Crystals of space group P4/mmm, calculated minimum direct gaps

The table lists minimum direct gaps for 13 crystals of space group P4/mmm, calculated with HSEsol in VASP 6.6.1. Before these calculations, each structure was relaxed with PBEsol. Mean atomic mass is fixed by the formula, so it is not a result of these calculations. Not every crystal here is known to be makeable. Calculations of this kind cannot settle that, and some of these crystals exist only on paper.

```
crystal      mean atomic mass (u)  minimum direct gap (eV)
CsNaF2                      48.47                    5.984
BaSrZr2O6                   50.34                    4.802
CaZrAl2O6                   28.13                    3.872
SrZrAl2O6                   32.88                    3.745
BaZrAl2O6                   37.85                    3.526
Ba2YNbO6                    55.25                    3.519
Sc2BiBrO4                   55.35                    3.494
SrLi4Se2I2                  58.57                    2.969
Cs4SnPbCl12                 71.28                    2.783
Tl2BrCl                    131.03                    2.521
ScNbPb2O6                   64.83                    2.328
In4BrCl3                    80.69                    1.321
Pb2SeS                     131.36                    0.534
```

Crystals with a higher mean atomic mass mostly have a smaller minimum direct gap. Compare CsNaF2 and CaZrAl2O6: the mean atomic mass is higher for CsNaF2 (48.47 u, against 28.13 u), but the minimum direct gap is larger (5.984 eV, against 3.872 eV).

Minimum direct gap ranges from 0.534 eV for Pb2SeS to 5.984 eV for CsNaF2. Averaged over the 3 crystals that contain lead, the minimum direct gap is 1.882 eV. The remaining crystals average 3.575 eV. Going down the group, the minimum direct gap decreases at every step: CaZrAl2O6 3.872 eV, SrZrAl2O6 3.745 eV, BaZrAl2O6 3.526 eV.